Here we turn to 14 crystals of space group P4/mmm. Their effective electron mass, mean nearest-neighbour distance and effective hole mass, as listed in the table, come from calculations with SCAN performed in VASP.

| crystal | electron mass (mₑ) | mean nearest-neighbour distance (Å) | hole mass (mₑ) |
|---|---|---|---|
| BaTiAl2O6 | 1.04 | 1.9778 | 1.88 |
| SrTiAl2O6 | 0.98 | 1.9569 | 0.66 |
| ScH2F | 0.92 | 1.9524 | 0.68 |
| Ba2ZrTiO6 | 0.66 | 2.1845 | 1.35 |
| CaZrAl2O6 | 0.63 | 1.9641 | 0.79 |
| Ba2TiSnO6 | 0.39 | 2.1733 | 1.16 |
| Ca2TeS | 0.35 | 3.0346 | 0.38 |
| YScAl2N4 | 0.35 | 2.1392 | 0.33 |
| Ba2TiPbO6 | 0.29 | 2.1857 | 1.32 |
| ScAl2GaN4 | 0.28 | 2.0361 | 0.35 |
| ScAlN2 | 0.28 | 2.1542 | 0.32 |
| CsPbI2Br | 0.17 | 3.3049 | 0.15 |
| CsGeI2Br | 0.09 | 3.1145 | 0.05 |
| CsSnI2Br | 0.07 | 3.2596 | 0.04 |

At the upper end of the effective electron mass values stands BaTiAl2O6 with 1.04 mₑ. The lower end is held by CsSnI2Br, with 0.07 mₑ. The table shows a general tendency for the effective electron mass to rise with the effective hole mass, even if individual crystals depart from it. A comparison of Ba2TiPbO6 with SrTiAl2O6 runs the other way. With 1.32 mₑ against 0.66 mₑ, the effective hole mass of Ba2TiPbO6 is larger, while its effective electron mass, 0.29 mₑ against 0.98 mₑ, is smaller. A further exception is provided by Ba2TiSnO6 and ScH2F. Although Ba2TiSnO6 has the larger effective hole mass (1.16 mₑ against 0.68 mₑ), its effective electron mass is smaller than that of ScH2F (0.39 mₑ against 0.92 mₑ). Taken together, the 3 crystals that contain bromine reach a mean effective electron mass of 0.11 mₑ. For the remaining crystals the mean is 0.56 mₑ.